### Electron affinity and band gap of films that contain antimony: calculated values

For 11 films that contain antimony, the electron affinity and band gap were calculated with PBEsol, using GPAW. The results are collected in the following table.

```
crystal              crystal structure                     film  electron affinity (eV)  band gap (eV)
Al4Sb2AsP(010)                      Cm                   10.4 Å                    4.58            0.6
Al4Sb3As(010)                       Cm                   10.7 Å                    4.51            0.5
Mg5Si5Sb2As8(11-20)                  –  10 Å, Sb at the surface                    4.33            0.3
Al2SbAs(11-20)                    P3m1                   10.4 Å                    4.04            1.0
InSb(110)                            –  12 Å, Sb at the surface                    3.98            0.6
In5BiSb4(100)                     Imm2                    9.3 Å                    3.87            0.6
Sb4Te3S3(010)                       Cm                    4.1 Å                    3.67            1.4
BaSbBr(010)                       Fdd2                   10.2 Å                    3.17            0.4
SrZn2Sb2(11-20)                  P-3m1                    9.0 Å                    3.07            0.7
NaZnSb(100)                     P4/nmm                    4.4 Å                    2.96            0.4
Ca2SbCl(11-20)                    P3m1                    6.9 Å                    2.88            1.0
```

Of all the crystals listed, Al4Sb2AsP(010) had the largest electron affinity and Ca2SbCl(11-20) the smallest. Between the band gap and the electron affinity, no clear relation could be made out for these crystals. Splitting the table into the 4 crystals that contain arsenic and the rest gave mean values of the electron affinity of 4.37 eV and 3.37 eV, respectively.